Listed are 13 point defects in crystals that contain hafnium with their defect formation energy and maximum shift of a host atom, as calculated with PET-MAD-S 1.6 in UPET 0.3.1.

```
crystal,crystal structure,defect,defect formation energy (eV),max. shift of a host atom (Å)
HfSn3O8,Cmmm,"Hf-on-Sn antisite (site 2 of 2), cell of 24 atoms",-5.78,0.01
Hf2TiN3,P-3m1,"Hf-on-Ti antisite, cell of 24 atoms",0.23,0.04
HfO2,Pca2_1,"Li interstitial, cell of 25 atoms",0.57,0.13
ZrHfN2,P-6m2,"H interstitial, cell of 37 atoms",0.57,0.04
ZrHfCN,P4/mmm,"H interstitial, cell of 33 atoms",1.29,0.11
Hf3InN4,Pm-3m,"Hf vacancy, cell of 63 atoms",1.67,0.10
Hf2Ti5IrSi8,Pm,"Ti vacancy (site 1 of 5), cell of 31 atoms",2.42,0.16
ZrHf2Ti2N5,C2/m,"N vacancy (next to 2 Hf, 2 Ti and 2 Zr), cell of 29 atoms",3.06,0.04
Hf3ZnN,Cmcm,"Hf vacancy (14-fold site), cell of 29 atoms",3.18,0.22
ZrHf5N6,P2/m,"N interstitial, cell of 25 atoms",3.23,0.35
Zr3Hf2Pb,P-6m2,"Zr interstitial, cell of 25 atoms",4.11,1.88
Hf2Te3S3,–,"Hf vacancy (site 1 of 2), sheet, cell of 31 atoms",4.85,0.50
HfBe2,P6/mmm,"Hf vacancy, cell of 35 atoms",5.32,0.09
```

Where the defect formation energy is higher, the maximum shift of a host atom is mostly larger as well. An exception: the defect formation energy of the N vacancy in ZrHf2Ti2N5 is higher than that of the Li interstitial in HfO2 (3.06 eV against 0.57 eV), whereas its maximum shift of a host atom is smaller (0.04 Å against 0.13 Å).

The Hf vacancy in HfBe2 is a further exception: its defect formation energy is higher than that of the Ti vacancy in Hf2Ti5IrSi8 (5.32 eV against 2.42 eV), yet its maximum shift of a host atom is smaller (0.09 Å against 0.16 Å). The maximum shift of a host atom is largest for the Zr interstitial in Zr3Hf2Pb, at 1.88 Å, and smallest for the Hf-on-Sn antisite in HfSn3O8, at 0.01 Å.